For 10 crystals that contain chlorine, the table reports the Poisson's ratio and mean nearest-neighbour distance as calculated with PET-MAD-S 1.6 in UPET.

| crystal | structure | Poisson's ratio | mean nearest-neighbour distance (Å) |
|---|---|---|---|
| CuAgCl2 | P4/mmm | 0.451 | 2.67 |
| Cu4BrCl3 | P3m1 | 0.415 | 2.32 |
| Ba4ClF7 | Pm | 0.368 | 2.62 |
| BaMgCl2F2 | Cm | 0.349 | 2.26 |
| LuYCl2F4 | I4/mmm | 0.318 | 2.25 |
| Na2Zr3Cl8 | R3m | 0.317 | 2.65 |
| Cs3KCl4 | Pm-3m | 0.288 | 3.43 |
| Cs2YAgCl6 | P4/mmm | 0.279 | 2.80 |
| K2PtCl6 | Fm-3m | 0.275 | 2.59 |
| Li2ClF | P4/mmm | 0.222 | 2.30 |

The table places CuAgCl2 at the top in Poisson's ratio with 0.451 and Li2ClF at the bottom with 0.222. The table reveals no clear link between the Poisson's ratio and the mean nearest-neighbour distance.